Mean nearest-neighbour distance and work function of films that contain phosphorus

Here we have 12 films that contain phosphorus, and for each one the table lists the mean nearest-neighbour distance and work function, which we calculated with PBE in VASP.

| crystal | crystal structure | film | mean nearest-neighbour distance (Å) | work function (eV) |
|---|---|---|---|---|
| B2PN(11-20) | R3m | 10.2 Å | 1.6451 | 4.7 |
| Ga3P2N(110) | – | 12 Å, N at the surface | 2.1770 | 4.9 |
| W3P2N(100) | – | 9 Å, N at the surface | 2.2304 | 4.7 |
| PdP2(100) | C2/c | 8.8 Å | 2.2481 | 5.1 |
| Ru2AsP(010) | Pmc2_1 | 6.5 Å | 2.2572 | 4.2 |
| Ni2PI(100) | Pmn2_1 | 5.2 Å | 2.2780 | 5.3 |
| GaRu2P(100) | P2_1 | 4.8 Å | 2.3626 | 4.6 |
| MgSiP2(10-10) | R-3m | 5.1 Å | 2.4000 | 4.7 |
| ZrP2(010) | Pnma | 7.0 Å | 2.4521 | 4.5 |
| NbPS(001) | Immm | 18.0 Å | 2.4661 | 5.1 |
| Cd3Sn3Sb4P2(11-20) | – | 7 Å, P at the surface | 2.6787 | 4.8 |
| In3AsP2(10-10) | – | 10 Å, As at the surface | 2.7758 | 5.1 |

For work function, the two ends are Ni2PI(100) at 5.3 eV and Ru2AsP(010) at 4.2 eV. If you try to match mean nearest-neighbour distance against work function, nothing systematic comes out here.